The following table gives the maximum atomic spin moments of 11 crystals that contain cobalt. The values are results of HSE06 calculations carried out in VASP. Geometries were taken from a prior relaxation with PBEsol. Unlike the other quantities, the mean atomic mass requires no calculation beyond the formula.

| crystal | mean atomic mass (u) | max. spin moment of an atom (μB) |
|---|---|---|
| V2MnCoO7 (C2) | 29.8 | 4.415 |
| Li4NbCo3O8 (R-3m) | 26.6 | 2.831 |
| CdCoF4 (Cmmm) | 41.2 | 2.785 |
| CdCoO2 (P4/mmm) | 50.8 | 2.751 |
| InCoF4 (P-43m) | 41.6 | 2.660 |
| Co3O4 (Fd-3m) | 34.4 | 2.634 |
| CoNi (P4/mmm) | 58.8 | 2.009 |
| CoRuSi (half-Heusler) | 62.7 | 1.593 |
| YCo2 (cubic Laves) | 68.9 | 1.470 |
| CoS2 (Pa-3) | 41.0 | 1.121 |
| Li3Co2NiO6 (C2/m) | 24.4 | 0.880 |

V2MnCoO7 shows the largest maximum atomic spin moment in the table (4.415 μB), Li3Co2NiO6 the smallest (0.880 μB). Whether the mean atomic mass is high or low tells little about the maximum atomic spin moment of these crystals. CdCoF4 and CoS2 are close in mean atomic mass, at 41.2 u and 41.0 u, yet distinctly apart in maximum atomic spin moment, at 2.785 μB and 1.121 μB.